The table lists band gap, ionisation energy and electron affinity for 10 single layers, calculated with HSEsol in VASP 6.6.1. Before these calculations, all structures were relaxed with PBEsol.

| crystal | band gap (eV) | ionisation energy (eV) | electron affinity (eV) |
|---|---|---|---|
| SnPHO3 | 5.101 | 6.8 | 1.7 |
| ZnCdBr4 | 4.637 | 7.9 | 3.3 |
| TlF | 4.494 | 6.5 | 2.0 |
| SnO | 3.288 | 6.1 | 2.8 |
| PbI2 | 3.192 | 6.9 | 3.7 |
| InF | 2.356 | 5.2 | 2.8 |
| WO2 | 2.055 | 7.1 | 5.0 |
| ZrHfSnS6 | 1.819 | 7.1 | 5.3 |
| ZrPtSnSe6 | 1.360 | 6.2 | 4.9 |
| PtTe2 | 1.125 | 5.1 | 4.0 |

The electron affinity ranges from 1.7 eV for SnPHO3 to 5.3 eV for ZrHfSnS6. In most pairs of crystals, the one with the larger electron affinity has the smaller band gap. The comparison of WO2 with PtTe2 runs against the tendency: the electron affinity of WO2 is larger (5.0 eV against 4.0 eV), whereas its band gap is larger (2.055 eV against 1.125 eV).